Calculated band gap on the k-point mesh, maximum atomic spin moment and volume per atom of crystals of space group C2/c that contain oxygen

Calculated band gap on the k-point mesh, maximum atomic spin moment and volume per atom are given for 8 crystals of space group C2/c that contain oxygen. The calculations used PBE+U and were run in VASP 6.6.1. A gap below 0.1 eV counts as zero. Unlike the other columns, the mean atomic mass is obtained from the formula and not computed.

| crystal | gap on the k-point mesh (eV) | mean atomic mass (u) | max. spin moment of an atom (μB) | volume per atom (Å³) |
|---|---|---|---|---|
| MnCoSb2O6 | 0.22 | 45.34 | 3.3 | 13.6 |
| Sr3NiBiO6 | 0.33 | 56.96 | 1.0 | 15.8 |
| Ba3MnRhO6 | 0.56 | 60.53 | 4.0 | 15.6 |
| MnCo2O5 | 0.81 | 31.60 | 3.0 | 10.1 |
| MnCoBi2O6 | 0.94 | 62.78 | 3.3 | 12.3 |
| KCoGe2O6 | 1.62 | 33.93 | 3.1 | 13.0 |
| Mg2Nb2FeO8 | 2.53 | 32.17 | 3.8 | 11.7 |
| MgMnSi2O6 | 3.35 | 23.14 | 4.6 | 11.8 |

At the upper end of the volume per atom range is Sr3NiBiO6 with 15.8 Å³. At the lower end is MnCo2O5 with 10.1 Å³. A larger volume per atom mostly goes with a higher mean atomic mass in this set. The tendency does not hold for MnCoSb2O6 compared with MnCoBi2O6. With a larger volume per atom (13.6 Å³, against 12.3 Å³ for MnCoBi2O6), MnCoSb2O6 has a lower mean atomic mass, 45.34 u against 62.78 u.